## Crystals that contain calcium, calculated volume per atom, density and band gap

The table below lists volume per atom, density and band gap for 14 crystals that contain calcium, calculated with PBEsol in Quantum ESPRESSO. Mean atomic mass comes directly from the chemical formula, not from the calculations.

```
crystal              structure  mean atomic mass (u)  volume per atom (Å³)  density (g/cm³)  band gap (eV)
SrCa2P2O8                 R-3m                 27.52                  11.7             3.91            5.5
CaAl2O4                 P2_1/m                 22.58                  10.3             3.62            5.1
Ca2SiO4                 P6_3mc                 24.61                  13.7             2.99            3.3
SrCaSb4O12               P-31m                 44.82                  14.0             5.31            2.9
CaGeS2                    R-3m                 44.21                  21.1             3.48            1.5
Ca2SbBr                  P-6m2                 70.45                  36.4             3.22            1.2
CaLiH3        cubic perovskite                 10.01                   9.1             1.82            1.1
Ca3SbP                    Pmm2                 54.59                  33.5             2.70            0.3
Ca4ZrHf3Te12               P-1                115.91                  29.7             6.48            0.2
CaSn3               Cu3Au type                 99.05                  25.7             6.41            0.0
CaPd5                   P6/mmm                 95.36                  17.5             9.04            0.0
Ca6SiGeN2                Fm-3m                 36.92                  21.4             2.86            0.0
CaTi4Cu3O12               Im-3                 30.71                  10.0             5.11            0.0
BaCaTa2O6               P4/mmm                 63.53                  13.1             8.06            0.0
```

The table shows a tendency for volume per atom to be larger where mean atomic mass is higher. BaCaTa2O6 and Ca6SiGeN2 do not fit this pattern. Mean atomic mass is higher for BaCaTa2O6 (63.53 u against 36.92 u), while its volume per atom is smaller (13.1 Å³ against 21.4 Å³).

Another exception: CaPd5 has a higher mean atomic mass than Ca3SbP (95.36 u versus 54.59 u), while its volume per atom is smaller (17.5 Å³ versus 33.5 Å³). Mean volume per atom is 12.1 Å³ for the 6 crystals that contain oxygen and 24.3 Å³ for the rest. Volume per atom is largest for Ca2SbBr (36.4 Å³) and smallest for CaLiH3 (9.1 Å³).

PBEsol usually gives band gaps that are smaller than those measured.